This table covers 13 sheets that contain selenium. For each, it gives the electron affinity, minimum direct gap and ionisation energy. We calculated them with HSE03 in VASP 6.6.1. A separate relaxation with PBE+D3(BJ) gave the crystal structures used here.

```json
[
  {"crystal": "Bi2Se3", "form": "3 layers", "electron affinity (eV)": 5.09, "minimum direct gap (eV)": 0.7, "ionisation energy (eV)": 5.772},
  {"crystal": "GeSnSe2S2", "form": "2 layers", "electron affinity (eV)": 5.42, "minimum direct gap (eV)": 0.9, "ionisation energy (eV)": 6.152},
  {"crystal": "ZrHfSe4", "form": "single layer", "electron affinity (eV)": 4.97, "minimum direct gap (eV)": 0.9, "ionisation energy (eV)": 5.894},
  {"crystal": "GeSeS", "form": "2 layers", "electron affinity (eV)": 5.86, "minimum direct gap (eV)": 1.0, "ionisation energy (eV)": 6.201},
  {"crystal": "Sb2Se3", "form": "3 layers", "electron affinity (eV)": 4.16, "minimum direct gap (eV)": 1.2, "ionisation energy (eV)": 5.253},
  {"crystal": "SnSe2", "form": "2 layers", "electron affinity (eV)": 5.22, "minimum direct gap (eV)": 1.4, "ionisation energy (eV)": 6.344},
  {"crystal": "GaInSeS", "form": "4 layers", "electron affinity (eV)": 4.48, "minimum direct gap (eV)": 1.5, "ionisation energy (eV)": 5.923},
  {"crystal": "ZrSe2", "form": "4 layers", "electron affinity (eV)": 5.19, "minimum direct gap (eV)": 1.6, "ionisation energy (eV)": 5.864},
  {"crystal": "GaInSe2", "form": "2 layers", "electron affinity (eV)": 4.12, "minimum direct gap (eV)": 1.8, "ionisation energy (eV)": 5.896},
  {"crystal": "MoSe2", "form": "4 layers", "electron affinity (eV)": 4.04, "minimum direct gap (eV)": 1.9, "ionisation energy (eV)": 5.238},
  {"crystal": "Sc2CdSe4", "form": "single layer", "electron affinity (eV)": 3.88, "minimum direct gap (eV)": 2.0, "ionisation energy (eV)": 5.748},
  {"crystal": "InSe", "form": "single layer", "electron affinity (eV)": 4.10, "minimum direct gap (eV)": 2.4, "ionisation energy (eV)": 6.401},
  {"crystal": "Y2Se3", "form": "2 layers", "electron affinity (eV)": 4.56, "minimum direct gap (eV)": 3.0, "ionisation energy (eV)": 6.937}
]
```

In this table, the minimum direct gap of Y2Se3 is the largest, at 3.0 eV. That of Bi2Se3 is the smallest, at 0.7 eV. The minimum direct gap and the electron affinity tend to move in opposite directions. A larger minimum direct gap usually goes with a smaller electron affinity. GeSeS and Bi2Se3 go against this trend. GeSeS has the larger minimum direct gap of the two, 1.0 eV against 0.7 eV. Yet its electron affinity is larger: 5.86 eV against 5.09 eV.